# Calculated mean nearest-neighbour distance and lattice parameter c of crystals of space group P31m that contain arsenic

Each row is one of 8 crystals of space group P31m that contain arsenic. The columns give the mean nearest-neighbour distance and lattice parameter c. These were calculated in the unnamed code with r2SCAN.

| crystal | mean nearest-neighbour distance (Å) | c (Å) |
|---|---|---|
| In6Sb3As2P | 2.6637 | 7.326 |
| In6SbAs3P2 | 2.6141 | 7.084 |
| In6SbAs2P3 | 2.6011 | 7.060 |
| AlGa3In2As6 | 2.4785 | 6.765 |
| Ga6As3PN2 | 2.1547 | 6.107 |
| Cs3As5O9 | 1.9688 | 6.043 |
| Rb3As5O9 | 1.9390 | 5.749 |
| K3As5O9 | 1.9045 | 5.579 |

The lattice parameter c is largest for In6Sb3As2P (7.326 Å) and smallest for K3As5O9 (5.579 Å). Every crystal has the same rank in the mean nearest-neighbour distance as in the lattice parameter c.